## On the static permittivity, elastic constant C13, elastic constant C33 and longitudinal speed of sound of crystals that contain sodium

The following table gives calculated values of the static permittivity, elastic constant C13, elastic constant C33 and longitudinal speed of sound for 10 crystals that contain sodium. All calculations were carried out with PBEsol in VASP.

| crystal | static relative permittivity | C13 (GPa) | C33 (GPa) | longitudinal speed of sound (km/s) |
|---|---|---|---|---|
| NaPTeSe (R3m) | 102.32 | 23 | 62.62 | 4.04 |
| NaLiH2 (P4/mmm) | 74.31 | 13 | 61.33 | 7.39 |
| NaLiS (P6_3/mmc) | 19.02 | 20 | 32.58 | 5.74 |
| NaScF4 (R-3m) | 13.33 | 36 | 85.99 | 5.82 |
| NaPN2 (I-42d) | 9.76 | 100 | 162.33 | 8.88 |
| NaYF4 (R-3m) | 9.60 | 26 | 68.03 | 5.13 |
| K3NaSe2O6 (P-3) | 8.01 | 12 | 52.50 | 3.91 |
| NaSbO3 (R-3) | 7.78 | 27 | 88.36 | 5.13 |
| KNaSe (P4/nmm) | 6.69 | 12 | 37.97 | 3.75 |
| NaPF6 (R-3) | 3.60 | 9 | 27.78 | 2.86 |

Where the longitudinal speed of sound was higher, the elastic constant C13 was mostly higher too. An exception was found in NaLiH2 and NaSbO3. Although the longitudinal speed of sound was higher for NaLiH2 (7.39 km/s) than for NaSbO3 (5.13 km/s), the elastic constant C13 of NaLiH2 was lower: 13 GPa against 27 GPa.